A table of maximum zone-centre phonon frequency without LO shift and volume per atom for crystals that contain sulfur

In this example we consider 10 crystals that contain sulfur. For each of them the maximum zone-centre phonon frequency without LO shift and volume per atom were calculated at the MACE-MPA-0 level using MACE, and the results are collected in the following table.

| crystal | max. phonon at Γ, no LO shift (cm⁻¹) | volume per atom (Å³) |
|---|---|---|
| LiBS2 (R3m) | 772.9 | 15.1 |
| Lu2CuS4 (I4/mmm) | 453.6 | 19.7 |
| ZrSO (P-4m2) | 439.1 | 19.2 |
| LiGaS2 (R3m) | 409.6 | 18.1 |
| FeS2 (Pnnm) | 395.6 | 13.3 |
| Mg6CuS7 (R-3m) | 393.3 | 17.5 |
| ScInS3 (P6_3/mmc) | 387.6 | 23.4 |
| AlGaIn2S6 (R3) | 330.9 | 20.4 |
| ZnPbSeS (R3m) | 256.9 | 29.3 |
| CdSn2Pb3S6 (Cmmm) | 223.4 | 25.5 |

The maximum zone-centre phonon frequency without LO shift ranges from 223.4 cm⁻¹ for CdSn2Pb3S6 to 772.9 cm⁻¹ for LiBS2. Broadly speaking, the maximum zone-centre phonon frequency without LO shift decreases as the volume per atom increases in this set, so that a larger volume per atom generally means a lower maximum zone-centre phonon frequency without LO shift. The tendency does not hold for every pair. Compare Lu2CuS4 and FeS2: Lu2CuS4 has the larger volume per atom (19.7 Å³ against 13.3 Å³), while its maximum zone-centre phonon frequency without LO shift is higher (453.6 cm⁻¹ against 395.6 cm⁻¹).